## Films that contain barium: electron affinity and ionisation energy

Listed below are 8 films that contain barium together with their electron affinity and ionisation energy. All values were obtained from HSE06@PBE calculations performed in GPAW. All calculations start from structures previously relaxed with PBEsol.

```
crystal	crystal structure	film	electron affinity (eV)	ionisation energy (eV)
Ba2CaF6(11-20)	P-3m1	8.5 Å	0.727	8.27
BaHCl(100)	P4/nmm	4.3 Å	1.139	6.12
BaNaBi(10-10)	P-62m	7.4 Å	2.425	3.13
Ba2CdAs2(100)	Cmc2_1	4.6 Å	1.417	2.97
BaSrF4(110)	–	8 Å, Ba at the surface	0.656	7.86
BaCaS2(11-20)	R-3m	4.2 Å	1.497	5.12
BaNaP(10-10)	P-62m	20.4 Å	1.593	2.76
BaCa2S3(11-20)	P-3m1	4.1 Å	1.599	5.33
```

In general, a larger electron affinity is accompanied by a lower ionisation energy, with some exceptions. The tendency does not hold for BaCa2S3(11-20) and Ba2CdAs2(100). Although the electron affinity of BaCa2S3(11-20) is larger (1.599 eV compared with 1.417 eV), its ionisation energy, 5.33 eV, is higher than that of Ba2CdAs2(100), 2.97 eV. A similar electron affinity does not imply a similar ionisation energy: BaNaP(10-10) (1.593 eV, 2.76 eV) and BaCa2S3(11-20) (1.599 eV, 5.33 eV) are an example. BaNaBi(10-10) shows the largest electron affinity in the set, 2.425 eV, while BaSrF4(110) shows the smallest, 0.656 eV.